### Tin-doped crystals that contain nitrogen: maximum gap near the Fermi level, change in volume per atom and distance to the site's neighbours

The maximum gap near the Fermi level, change in volume per atom and distance to the site's neighbours listed here for 7 tin-doped crystals that contain nitrogen are calculated values. We obtained them with PBEsol in VASP 6.6.1.

```
crystal    crystal structure                                                                 defect  max. gap near the Fermi level (eV)  change in volume (%)  mean distance to neighbours (Å)
Al2B3N5                   Cm                                             Sn-doped, cell of 30 atoms                                 2.4                 3.287                           2.0320
Ga2B3N5                   Cm                                             Sn-doped, cell of 30 atoms                                 2.2                 3.066                           2.0523
GaN                   Cmc2_1  Sn-doped, −1.2% biaxial strain in the (11-20) plane, cell of 32 atoms                                 1.6                 1.696                           2.0799
Al3GaB2N6                 Cm                                             Sn-doped, cell of 36 atoms                                 2.3                 3.093                           2.0963
AlGa2N3                I-4m2                                             Sn-doped, cell of 30 atoms                                 1.9                 3.564                           2.0970
Sc5In2N7                Immm                                             Sn-doped, cell of 28 atoms                                 0.9                -0.398                           2.2306
Sc3InN4               I4/mmm                                             Sn-doped, cell of 32 atoms                                 0.6                -0.388                           2.2359
```

The change in volume per atom ranges from -0.398 % for Sn-doped Sc5In2N7 to 3.564 % for Sn-doped AlGa2N3. As a rule, the maximum gap near the Fermi level is larger where the change in volume per atom is larger. This is a tendency, not a strict law. Sn-doped AlGa2N3 and Sn-doped Al3GaB2N6 go against this tendency. Sn-doped AlGa2N3 has the larger change in volume per atom of the two (3.564 % against 3.093 %), yet its maximum gap near the Fermi level (1.9 eV) is smaller than that of Sn-doped Al3GaB2N6 (2.3 eV).